Computed minimum direct gap and mean nearest-neighbour distance of crystals that contain zirconium

Using r2SCAN within VASP 6.6.1, we calculated the minimum direct gap and mean nearest-neighbour distance of 15 crystals that contain zirconium. The results are collected in the table. Unlike the other columns, the mean atomic mass is determined by the formula alone and not by the calculations.

```json
[
  {"crystal": "ZrSi2O6", "structure": "C2", "minimum direct gap (eV)": 6.11, "mean nearest-neighbour distance (Å)": 1.6552, "mean atomic mass (u)": 27.0},
  {"crystal": "Zr3SiO8", "structure": "Immm", "minimum direct gap (eV)": 3.04, "mean nearest-neighbour distance (Å)": 1.9167, "mean atomic mass (u)": 35.8},
  {"crystal": "ZrHfTi2O8", "structure": "Imm2", "minimum direct gap (eV)": 2.91, "mean nearest-neighbour distance (Å)": 1.9725, "mean atomic mass (u)": 41.1},
  {"crystal": "Zr3TiO8", "structure": "Pmm2", "minimum direct gap (eV)": 3.18, "mean nearest-neighbour distance (Å)": 2.0010, "mean atomic mass (u)": 37.5},
  {"crystal": "ZrHf3O8", "structure": "Amm2", "minimum direct gap (eV)": 5.06, "mean nearest-neighbour distance (Å)": 2.0556, "mean atomic mass (u)": 62.9},
  {"crystal": "ZrSnPb2O6", "structure": "Pmm2", "minimum direct gap (eV)": 3.25, "mean nearest-neighbour distance (Å)": 2.1101, "mean atomic mass (u)": 72.0},
  {"crystal": "Sr2ZrTiO6", "structure": "Fm-3m", "minimum direct gap (eV)": 2.91, "mean nearest-neighbour distance (Å)": 2.1464, "mean atomic mass (u)": 41.0},
  {"crystal": "Zr2TiO6", "structure": "I4/mmm", "minimum direct gap (eV)": 1.92, "mean nearest-neighbour distance (Å)": 2.1557, "mean atomic mass (u)": 36.3},
  {"crystal": "Zr3Hf2O10", "structure": "R-3m", "minimum direct gap (eV)": 4.19, "mean nearest-neighbour distance (Å)": 2.1841, "mean atomic mass (u)": 52.7},
  {"crystal": "KLaZrHfO6", "structure": "I-4", "minimum direct gap (eV)": 4.38, "mean nearest-neighbour distance (Å)": 2.1843, "mean atomic mass (u)": 54.4},
  {"crystal": "KScZr2O6", "structure": "P4/mmm", "minimum direct gap (eV)": 2.36, "mean nearest-neighbour distance (Å)": 2.1859, "mean atomic mass (u)": 36.2},
  {"crystal": "ZrSnO3", "structure": "cubic perovskite", "minimum direct gap (eV)": 2.10, "mean nearest-neighbour distance (Å)": 2.2447, "mean atomic mass (u)": 51.6},
  {"crystal": "ZrSn2PbO6", "structure": "Fm-3m", "minimum direct gap (eV)": 2.15, "mean nearest-neighbour distance (Å)": 2.2477, "mean atomic mass (u)": 63.2},
  {"crystal": "ZrHfSe4", "structure": "P-4m2", "minimum direct gap (eV)": 0.72, "mean nearest-neighbour distance (Å)": 2.6622, "mean atomic mass (u)": 97.6},
  {"crystal": "MgZrAlIr", "structure": "F-43m", "minimum direct gap (eV)": 1.70, "mean nearest-neighbour distance (Å)": 2.7799, "mean atomic mass (u)": 83.7}
]
```

The largest minimum direct gap in the table, 6.11 eV, belongs to ZrSi2O6, and the smallest, 0.72 eV, to ZrHfSe4. The data indicate an inverse tendency: where the mean nearest-neighbour distance is larger, the minimum direct gap is mostly smaller. One departure from the trend concerns KLaZrHfO6 and ZrHfTi2O8: the mean nearest-neighbour distance of KLaZrHfO6 is larger (2.1843 Å versus 1.9725 Å), yet its minimum direct gap (4.38 eV) is larger than that of ZrHfTi2O8 (2.91 eV). Similarly, ZrHf3O8 and Zr3SiO8 depart from the trend: although the mean nearest-neighbour distance of ZrHf3O8 is larger (2.0556 Å compared with 1.9167 Å), its minimum direct gap is larger (5.06 eV versus 3.04 eV). Zr2TiO6 and Zr3Hf2O10 are almost identical in mean nearest-neighbour distance, with 2.1557 Å and 2.1841 Å, but differ markedly in minimum direct gap: 1.92 eV against 4.19 eV.